# The product of resistivity and mean free path, Fermi velocity and basal-plane Drude plasma energy of crystals of the WC type

Using FLEUR and PBEsol, we obtained the product of resistivity and mean free path, Fermi velocity and basal-plane Drude plasma energy of 7 crystals of the WC type, listed in the table that follows. The mean atomic mass in the table is not a calculated quantity. It follows directly from the chemical formula.

```
crystal,resistivity × mean free path (×10⁻¹⁶ Ω m²),mean Fermi velocity (×10⁵ m/s),mean atomic mass (u),basal-plane Drude plasma energy (eV)
VN,47.5,2.54,32.5,1.81
MoC,16.1,5.67,54.0,4.45
AlAg,12.5,9.93,67.4,6.70
WN,5.2,7.27,98.9,8.30
LiIr,7.9,4.43,99.6,8.71
CuIr,6.3,3.04,127.9,6.73
AgPt,8.5,8.56,151.5,7.70
```

As a rule, though not a strict one, the product of resistivity and mean free path decreases as the basal-plane Drude plasma energy increases. One departure concerns LiIr and WN. With 8.71 eV, LiIr has a higher basal-plane Drude plasma energy than WN with 8.30 eV, but its product of resistivity and mean free path is larger: 7.9 ×10⁻¹⁶ Ω m² compared with 5.2 ×10⁻¹⁶ Ω m².